**Results for crystals of space group I4/mcm: density and formation energy**

For 11 crystals of space group I4/mcm, the density and formation energy given here were obtained from calculations with PET-OMat-S, performed in UPET.

| crystal | density (g/cm³) | formation energy (eV/atom) |
|---|---|---|
| MnSi2 | 4.86 | -0.218 |
| Y5Pt2Bi | 8.19 | -0.935 |
| Y5Pd2Bi | 6.79 | -0.709 |
| Nb2B | 7.82 | -0.424 |
| Y5Ni2Bi | 6.36 | -0.468 |
| La5Si3 | 5.79 | -0.601 |
| Hf2Ga | 11.92 | -0.394 |
| TlSe | 7.74 | -0.286 |
| NiSi2 | 5.07 | -0.233 |
| Zr2Al | 5.52 | -0.318 |
| Mg2Ni | 3.48 | -0.162 |

As a rule, though with some deviations, the crystals whose formation energy is higher are those whose density is lower. A counterexample is provided by Hf2Ga and Y5Pd2Bi. With a formation energy of -0.394 eV/atom, Hf2Ga exceeds the -0.709 eV/atom of Y5Pd2Bi in this respect, yet its density is higher: 11.92 g/cm³, as opposed to 6.79 g/cm³ for Y5Pd2Bi. A further exception is found for TlSe and La5Si3: TlSe has the higher formation energy of the two (-0.286 eV/atom against -0.601 eV/atom), yet its density of 7.74 g/cm³ is higher than that of La5Si3 (5.79 g/cm³). Of all the entries, Hf2Ga shows the highest density (11.92 g/cm³), while Mg2Ni shows the lowest density (3.48 g/cm³).